Results for crystals of the CsCl type, lattice parameter a, shear modulus and Poisson's ratio

Calculated lattice parameter a, shear modulus and Poisson's ratio are given for 12 crystals of the CsCl type. The calculations were done with PET-OMat-S in UPET 0.3.1.

| crystal | a (Å) | shear modulus (GPa) | Poisson's ratio |
|---|---|---|---|
| FeRh | 3.003 | 50 | 0.38 |
| FeW | 3.010 | 61 | 0.38 |
| MnRh | 3.029 | 85 | 0.25 |
| AgPb | 3.660 | 6 | 0.44 |
| TiAu | 3.270 | 23 | 0.42 |
| AlRh | 3.001 | 92 | 0.29 |
| YRh | 3.432 | 44 | 0.32 |
| SrHg | 4.013 | 18 | 0.24 |
| MnRu | 2.993 | 104 | 0.30 |
| CaHg | 3.802 | 18 | 0.27 |
| CePt | 3.573 | 11 | 0.44 |
| BaHg | 4.224 | 14 | 0.26 |

At the top of the range in shear modulus stands MnRu, with 104 GPa. At the bottom stands AgPb, with 6 GPa. When the crystals are compared, a larger lattice parameter a is usually matched by a lower shear modulus. SrHg is an exception. Its lattice parameter a is larger than that of CePt (4.013 Å against 3.573 Å). Yet its shear modulus, 18 GPa, is higher than that of CePt, 11 GPa. A further exception is given by MnRh and FeRh. The lattice parameter a of MnRh is larger, 3.029 Å compared with 3.003 Å. Its shear modulus, however, is higher: 85 GPa for MnRh, 50 GPa for FeRh. Nearly equal lattice parameter a does not mean equal shear modulus here. FeRh has 3.003 Å and 50 GPa. MnRu has 2.993 Å and 104 GPa.